The table lists the band gaps of 8 crystals of space group Cm, calculated with WC in GPAW. Geometries were relaxed with r2SCAN in a preceding step. No calculation enters the mean atomic mass, which follows from the formula.

```
crystal      mean atomic mass (u)  band gap (eV)
Si4GeC5                      24.5           1.32
Si4SnC5                      29.1           0.97
Si4PbC5                      38.0           0.81
Co2NiRhRu                    76.1           0.00
ZrCu                         77.4           0.00
Al3InSb3As                   79.5           0.28
Al6NiPt3Ru2                  84.0           0.00
TaNb2CoRu8                  102.9           0.00
```

Moving one element down its group gives Si4GeC5 1.32 eV, Si4SnC5 0.97 eV, Si4PbC5 0.81 eV. The band gap falls throughout. As a rule, a larger band gap goes with a lower mean atomic mass in this table. Al3InSb3As runs against this: its band gap is larger than that of Co2NiRhRu (0.28 eV against 0.00 eV), but its mean atomic mass is higher (79.5 u against 76.1 u).